## Point defects in crystals that contain oxygen, calculated maximum gap near the Fermi level and maximum atomic spin moment

The maximum gap near the Fermi level and maximum atomic spin moment given here for 7 point defects in crystals that contain oxygen were calculated, with PBE as the method and CP2K as the code. Before these calculations, the structures had been relaxed with PBEsol.

```
crystal    crystal structure                                                             defect  max. gap near the Fermi level (eV)  max. spin moment of an atom (μB)
KAgO                  I4/mmm                                         Co-doped, cell of 36 atoms                                 0.8                             1.760
YNbO4                   P2/c                                                            12.5% N                                 1.9                             0.696
SiGe2SnO8                 C2                                         Sb-doped, cell of 24 atoms                                 1.5                             0.448
HfGeO4                 F-43m                                         Ga-doped, cell of 24 atoms                                 4.3                             0.244
TiSiO4                 F-43m                                         Bi-doped, cell of 24 atoms                                 2.6                             0.242
CsAlO2              I4_1/amd  Hg-doped, −1% biaxial strain in the (001) plane, cell of 32 atoms                                 2.9                             0.162
Li2TaNbO6                 R3                                         Zr-doped, cell of 40 atoms                                 4.0                             0.086
```

Of all entries, Ga-doped HfGeO4 has the largest maximum gap near the Fermi level (4.3 eV), while Co-doped KAgO has the smallest (0.8 eV). In most cases, the crystal with the larger maximum atomic spin moment has the smaller maximum gap near the Fermi level. Against the tendency, the maximum gap near the Fermi level of Ga-doped HfGeO4 is larger than that of Hg-doped CsAlO2 (4.3 eV against 2.9 eV), even though Ga-doped HfGeO4 has the larger maximum atomic spin moment (0.244 μB against 0.162 μB).